### Computed mean nearest-neighbour distance and surface energy in films that contain aluminium

In this table you will find 9 films that contain aluminium. I computed their mean nearest-neighbour distance and surface energy with PET-MAD-S 1.6, running UPET.

| crystal | crystal structure | film | mean nearest-neighbour distance (Å) | surface energy (J/m²) |
|---|---|---|---|---|
| Ti2AlC(10-10) | P6_3/mmc | 5.3 Å | 2.224 | 2.71 |
| TiAl(101) | P4/mmm | 9.2 Å | 2.799 | 1.87 |
| Ti4Al3(0001) | P6_3/m | 11.2 Å | 2.726 | 1.81 |
| Al2CuAu(001) | P2_1/m | 18.9 Å | 2.489 | 1.45 |
| Al6Ag(11-20) | R-3 | 7.5 Å | 2.733 | 1.08 |
| MgAl(001) | Fd-3m | 4.2 Å | 2.830 | 0.90 |
| Al3Ga2As4P(100) | I-4m2 | 6.0 Å | 2.410 | 0.86 |
| Al6As5P(10-10) | P31m | 6.0 Å | 2.409 | 0.81 |
| Al2Ga3SbAs4(11-20) | R3m | 8.2 Å | 2.461 | 0.66 |

Of the crystals in the table, Ti2AlC(10-10) has the highest surface energy (2.71 J/m²) and Al2Ga3SbAs4(11-20) the lowest (0.66 J/m²). Here mean nearest-neighbour distance and surface energy do not follow each other in any obvious way. The mean surface energy is 2.13 J/m² for the 3 crystals that contain titanium and 0.96 J/m² for all others.